The data cover 7 crystals of space group Immm that contain selenium. Their density, volume per atom and effective electron mass were computed in VASP at the PBEsol level.

| crystal | density (g/cm³) | volume per atom (Å³) | electron mass (mₑ) |
|---|---|---|---|
| Mg5Cd2Se7 | 5.1 | 20.931 | 0.334 |
| MgPb2Se2S | 6.9 | 25.081 | 0.200 |
| Rb6Te2Se | 3.3 | 47.257 | 0.297 |
| NaLiCu2Se2 | 3.5 | 25.047 | 0.365 |
| Rb6TeSe2 | 3.3 | 44.541 | 0.301 |
| Mg2SnSe3 | 4.9 | 22.614 | 0.312 |
| Mg2MnSe3 | 4.8 | 19.762 | 0.384 |

In most cases, the crystal with the larger effective electron mass has the smaller volume per atom. Some pairs break this pattern. Rb6Te2Se and MgPb2Se2S form an exception. The effective electron mass of Rb6Te2Se is 0.297 mₑ, against 0.200 mₑ for MgPb2Se2S. The volume per atom of Rb6Te2Se is 47.257 Å³, which is larger than the 25.081 Å³ of MgPb2Se2S. The largest value of the volume per atom is 47.257 Å³, for Rb6Te2Se. The smallest is 19.762 Å³, for Mg2MnSe3.